In this example we consider 17 point defects in crystals that contain phosphorus. For each of them the distance to the site's neighbours, change in volume per atom and maximum gap near the Fermi level were calculated at the r2SCAN level using VASP, and the results are collected in the following table.

```
crystal,crystal structure,defect,mean distance to neighbours (Å),change in volume (%),max. gap near the Fermi level (eV)
Al2AsP,R3m,25% Sn,2.57,3.59,0.293
AlInSbP,R3m,"Sn-doped, cell of 28 atoms",2.66,0.04,0.296
In2AsP,R3m,6.25% Si,2.43,-0.99,0.319
GaIn2P3,P3m1,8.33% Ge,2.58,0.83,0.465
Al3AsPN,Imm2,"Sn-doped, cell of 30 atoms",2.50,1.84,0.515
Li4HgP2,R-3m,"Mg-doped, cell of 28 atoms",2.70,-0.60,0.534
Al2BP3,P3m1,16.7% Se,2.47,0.76,0.561
BP,wurtzite,6.25% Sn,2.37,5.81,0.940
Ga2InP3,P3m1,"Sn-doped, cell of 24 atoms",2.55,3.07,0.969
AlIn2AsP2,P3m1,"Te-doped, cell of 24 atoms",2.84,2.61,1.059
B6AsP5,Cm,10% Si,2.02,0.64,1.145
CaCd2P2,P-3m1,"K-doped, cell of 30 atoms",3.13,1.50,1.325
GaP,zinc blende,12.5% Na,2.78,0.99,1.363
AlGaAsP,R3m,"Sn-doped, cell of 28 atoms",2.56,1.83,1.580
BaMg2P2,P-3m1,25% Rb,3.36,0.77,1.618
AlIn2P3,P3m1,"Mg-doped, cell of 24 atoms",2.49,-0.60,1.710
Al3As2P,Imm2,"Sn-doped, cell of 30 atoms",2.59,1.16,1.758
```

For the crystals listed, distance to the site's neighbours and maximum gap near the Fermi level appear to be unrelated. For Sn-doped Ga2InP3 the distance to the site's neighbours is 2.55 Å and for Sn-doped Al3As2P it is 2.59 Å, almost the same value. The maximum gap near the Fermi level, on the other hand, is 0.969 eV for Sn-doped Ga2InP3 and 1.758 eV for Sn-doped Al3As2P. Of the crystals in the table, Sn-doped Al3As2P has the largest maximum gap near the Fermi level, 1.758 eV, and Al2AsP with 25% Sn has the smallest, 0.293 eV.